Below are the formation energy and mean nearest-neighbour distance of 12 crystals of space group Amm2 that contain boron. They were calculated with r2SCAN. The program was the unnamed code.

| crystal | formation energy (eV/atom) | mean nearest-neighbour distance (Å) |
|---|---|---|
| La2B3C | 0.1671 | 1.879 |
| Mo6BC3 | 0.1045 | 2.264 |
| Rh3OsB8 | -0.1373 | 1.915 |
| AlGaW2B2 | -0.2416 | 2.164 |
| La2BC3 | -0.2480 | 1.778 |
| Ru3OsB8 | -0.2980 | 1.931 |
| Al3B3SbN5 | -0.3588 | 1.649 |
| Al3B3AsN5 | -0.4048 | 1.632 |
| Lu2AlGaB8 | -0.4264 | 1.961 |
| Al3B3PN5 | -0.4332 | 1.616 |
| Ti6BC3 | -0.6101 | 2.156 |
| Nb6B3C | -0.6215 | 2.197 |

Among these crystals, the formation energy is highest for La2B3C (0.1671 eV/atom). It is lowest for Nb6B3C (-0.6215 eV/atom). Knowing the mean nearest-neighbour distance of a crystal here says little about its formation energy.